## Outward shift of the neighbours, defect formation energy and maximum shift of a host atom for a set of ruthenium vacancies in crystals that contain ruthenium

Below are outward shift of the neighbours, defect formation energy and maximum shift of a host atom of 10 ruthenium vacancies in crystals that contain ruthenium. They come from MACE-MPA-0 calculations run in MACE.

```
crystal	crystal structure	defect	mean outward shift of neighbours (Å)	defect formation energy (eV)	max. shift of a host atom (Å)
RhRu11	Amm2	Ru vacancy (site 8 of 8), cell of 35 atoms	-0.007	2.879	0.04
MgRuSn4	I4/mcm	Ru vacancy, cell of 23 atoms	-0.007	1.639	0.04
YRu3B2	P6/mmm	Ru vacancy, cell of 35 atoms	-0.011	2.186	0.08
IrRu5	R32	Ru vacancy (next to 3 Ir and 9 Ru), cell of 23 atoms	-0.014	2.675	0.04
Al3CoRu2	Cmmm	Ru vacancy, cell of 23 atoms	-0.022	1.585	0.05
Ga2RhRu	Heusler	Ru vacancy, cell of 31 atoms	-0.028	0.464	0.03
NbRu3	Cu3Au type	Ru vacancy, cell of 31 atoms	-0.032	2.135	0.10
RuGe	P2_13	Ru vacancy, cell of 31 atoms	-0.055	0.321	0.14
RuWN	P4/nmm	Ru vacancy, cell of 23 atoms	-0.079	1.287	0.70
RuAs2	Pnnm	Ru vacancy, cell of 23 atoms	-0.088	2.600	0.18
```

Crystals with a larger outward shift of the neighbours mostly have a smaller maximum shift of a host atom. The Ru vacancy in YRu3B2 and the Ru vacancy in Ga2RhRu go against the tendency. The outward shift of the neighbours is larger for the Ru vacancy in YRu3B2, at -0.011 Å against -0.028 Å. Its maximum shift of a host atom is still larger, at 0.08 Å against 0.03 Å.

Defects here are neutral. Atoms added or removed are exchanged with the pure elements.